Crystals of four elements compared by minimum direct gap, density and volume per atom

Calculations with LDA in SIESTA supplied the minimum direct gap, density and volume per atom for the 7 crystals of four elements listed here. Unlike the other columns, the mean atomic mass was not calculated but derived from each formula.

| crystal | structure | minimum direct gap (eV) | density (g/cm³) | mean atomic mass (u) | volume per atom (Å³) |
|---|---|---|---|---|---|
| Zn4TeSe2S | Cm | 1.1 | 5.31 | 72.4 | 22.639 |
| MgZn3Se2S2 | Cm | 1.6 | 4.29 | 55.3 | 21.387 |
| MgZn3HgS5 | R3m | 1.1 | 4.63 | 58.1 | 20.849 |
| Al3Ga2AsP4 | R3m | 1.6 | 3.38 | 41.9 | 20.574 |
| Cs2MgH2F2 | I4/mmm | 3.6 | 4.44 | 47.2 | 17.647 |
| BaSc2B2O7 | R32 | 4.2 | 2.94 | 30.1 | 16.969 |
| InBi2BrO4 | P4/mmm | 1.7 | 8.58 | 84.6 | 16.377 |

The table points to an inverse tendency: the volume per atom mostly declines as the minimum direct gap grows. The trend fails for MgZn3Se2S2 against MgZn3HgS5: MgZn3Se2S2 leads in minimum direct gap (1.6 eV against 1.1 eV), but its volume per atom is larger (21.387 Å³ against 20.849 Å³). Separating out the 3 crystals that contain sulfur gives an average volume per atom of 21.625 Å³ for this group and 17.892 Å³ for all others. The largest volume per atom in the table belongs to Zn4TeSe2S (22.639 Å³), the smallest to InBi2BrO4 (16.377 Å³).